This table covers 8 crystals of space group Pmma that contain oxygen. Its columns hold the lattice parameter a and band gap, which we obtain from LDA calculations in SIESTA 5.4.2.

```json
[
  {"crystal": "WGeO5", "a (Å)": 6.6491, "band gap (eV)": 0.000},
  {"crystal": "SnSiO4", "a (Å)": 5.5417, "band gap (eV)": 2.037},
  {"crystal": "HfSiO4", "a (Å)": 5.5390, "band gap (eV)": 4.532},
  {"crystal": "ZrSiO4", "a (Å)": 5.5344, "band gap (eV)": 4.221},
  {"crystal": "TiSiO4", "a (Å)": 5.4360, "band gap (eV)": 3.389},
  {"crystal": "SiGeO4", "a (Å)": 5.3948, "band gap (eV)": 3.817},
  {"crystal": "CaPbO2", "a (Å)": 4.8934, "band gap (eV)": 0.841},
  {"crystal": "CaSnO2", "a (Å)": 4.7056, "band gap (eV)": 0.632}
]
```

We see no clear link between the lattice parameter a and the band gap here. Each step down the group raises the lattice parameter a: TiSiO4 5.4360 Å, ZrSiO4 5.5344 Å, HfSiO4 5.5390 Å.